Computed band gaps in crystals that contain oxygen

The values in this table were calculated, not taken from elsewhere: band gaps for 15 crystals that contain oxygen, from PBEsol runs in GPAW. Before these runs, the structures had already been relaxed with PBE. The mean atomic mass did not need a calculation and simply followed from the chemical formula.

```
crystal,band gap (eV),mean atomic mass (u)
CsAgO (I4/mmm),1.385,86
MnO2 (P4_2nm),0.343,29
YScBi2O6 (P3m1),1.835,65
Y2Si3N4O3 (P-42_1m),2.720,31
SiGeO4 (C222_1),4.204,27
CuRhO2 (I4_1/amd),0.000,50
CaV2O6 (C2/m),2.656,26
BiSbO4 (Cmmm),0.767,66
BaSrHf2O6 (Amm2),3.526,68
YTiO3 (cubic perovskite),0.000,37
Li2NbCo3O8 (R-3m),0.669,29
Mg2SO (P4/mmm),2.973,24
TaNb2VO8 (Cmmm),0.000,45
Ba2SrZr2SnO9 (P3m1),3.812,54
SnSiO4 (P-3m1),1.633,35
```

I could not see any clear link between the band gap and the mean atomic mass in these results. I split the table into the 3 crystals that contain silicon and the remainder. The mean band gap was 2.852 eV for the first group and 1.497 eV for the second.

PBEsol usually gives band gaps below those found in measurements.